### Crystals of two elements: volumes per atom

We calculated the volumes per atom of 7 crystals of two elements. The method was revPBE, and the program was SIESTA. The column for mean atomic mass needs no calculation. The formula of each crystal determines it.

| crystal | structure | mean atomic mass (u) | volume per atom (Å³) |
|---|---|---|---|
| AgCl | zinc blende | 72 | 28.63 |
| LiZn3 | P6_3/mmc | 51 | 14.18 |
| NiW | CsCl type | 121 | 13.70 |
| AlSb | zinc blende | 74 | 30.93 |
| SiO2 | I-42d | 20 | 14.66 |
| HgO | zinc blende | 108 | 18.74 |
| PdPt | CsCl type | 151 | 15.80 |

Of all crystals listed, AlSb has the largest volume per atom (30.93 Å³). NiW has the smallest volume per atom (13.70 Å³). Within this set, the volume per atom does not follow the mean atomic mass in any evident way.